# Table of volume per atom and minimum optical phonon frequency for crystals that contain oxygen

The volume per atom and minimum optical phonon frequency in this table rest on calculations with PBEsol in the unnamed code and cover 12 crystals that contain oxygen.

| crystal | structure | volume per atom (Å³) | min. optical phonon at Γ (cm⁻¹) |
|---|---|---|---|
| SiGeO4 | I4_1md | 8.6 | 183 |
| SiO2 | C222_1 | 15.3 | 41 |
| AmRbO2F2 | R-3m | 17.0 | 86 |
| Ga2O3 | C2/m | 10.6 | 106 |
| Ba2NbGaO6 | P4/mmm | 13.1 | -59 |
| BaPbO3 | R3m | 15.7 | 39 |
| LaWO4 | Cmmm | 14.2 | -68 |
| Lu3NbO7 | Cmcm | 12.3 | -94 |
| ScWO4 | Cmmm | 11.5 | 115 |
| CdSO4 | Cmcm | 12.2 | 41 |
| ScAlO3 | R-3c | 9.4 | -204 |
| CaTiO3 | I4/mcm | 11.1 | -105 |

No clear pattern connects the minimum optical phonon frequencies in this table with the volumes per atom. At 183 cm⁻¹, the minimum optical phonon frequency of SiGeO4 is the highest in the table. The lowest minimum optical phonon frequency belongs to ScAlO3, with -204 cm⁻¹.

The table lists imaginary frequencies as negative numbers. Any such entry means that the structure is unstable in this form.